# Table of films that contain carbon with their computed surface energy and mean nearest-neighbour distance

What you see in the table are the surface energy and mean nearest-neighbour distance of 6 films that contain carbon, calculated with MACE-MPA-0 using MACE 0.3.16.

```
crystal	crystal structure	film	surface energy (J/m²)	mean nearest-neighbour distance (Å)
TiTaC2(10-10)	R-3m	5.4 Å	3.578	2.024
WSiC2(010)	Pmn2_1	6.6 Å	3.018	1.876
VC(11-20)	WC type	5.6 Å	3.017	1.998
Nb2CN(11-20)	R-3m	4.7 Å	2.458	2.142
TiTaNbC3(010)	Imm2	8.8 Å	1.937	2.140
Nb4CS2N(11-20)	P-3m1	8.3 Å	1.417	2.221
```

The mean nearest-neighbour distance and the surface energy mostly pull in opposite directions here. Where the mean nearest-neighbour distance is larger, the surface energy is usually lower. TiTaC2(10-10) and WSiC2(010) go against the trend. TiTaC2(10-10) has the larger mean nearest-neighbour distance of the two (2.024 Å versus 1.876 Å), but its surface energy of 3.578 J/m² is higher than the 3.018 J/m² we get for WSiC2(010). Of all the crystals here, Nb4CS2N(11-20) has the largest mean nearest-neighbour distance, at 2.221 Å, and WSiC2(010) has the smallest, at 1.876 Å.